Results for films with (0001) faces: surface energy, work function and mean nearest-neighbour distance

The following table summarises surface energy, work function and mean nearest-neighbour distance for 7 films with (0001) faces. The values were computed in SIESTA 5.4.2 at the WC level.

| crystal | crystal structure | film | surface energy (J/m²) | work function (eV) | mean nearest-neighbour distance (Å) |
|---|---|---|---|---|---|
| Ti2O3(0001) | R-3c | 6.9 Å | 1.95 | 2.6 | 1.91 |
| Rh2O3(0001) | R-3c | 4.7 Å | 1.47 | 5.2 | 1.95 |
| Fe3Ni2(0001) | R-3m | 8.1 Å | 2.90 | 3.4 | 2.32 |
| CoNi2(0001) | P-3m1 | 6.0 Å | 2.44 | 4.8 | 2.42 |
| Li3Ag(0001) | P6_3/mmc | 9.3 Å | 0.76 | 3.1 | 2.74 |
| Ag3Sn(0001) | P6_3/mmc | 9.5 Å | 0.85 | 4.4 | 2.93 |
| Pb(0001) | hcp | 5.8 Å | 0.34 | 3.7 | 3.33 |

The surface energy is highest for Fe3Ni2(0001), with 2.90 J/m², and lowest for Pb(0001), with 0.34 J/m². Crystals with a higher surface energy tend to have a smaller mean nearest-neighbour distance, though not without exceptions. An exception is seen for Fe3Ni2(0001) and Ti2O3(0001): Fe3Ni2(0001) has the higher surface energy of the two (2.90 J/m² against 1.95 J/m²), yet its mean nearest-neighbour distance is larger (2.32 Å against 1.91 Å).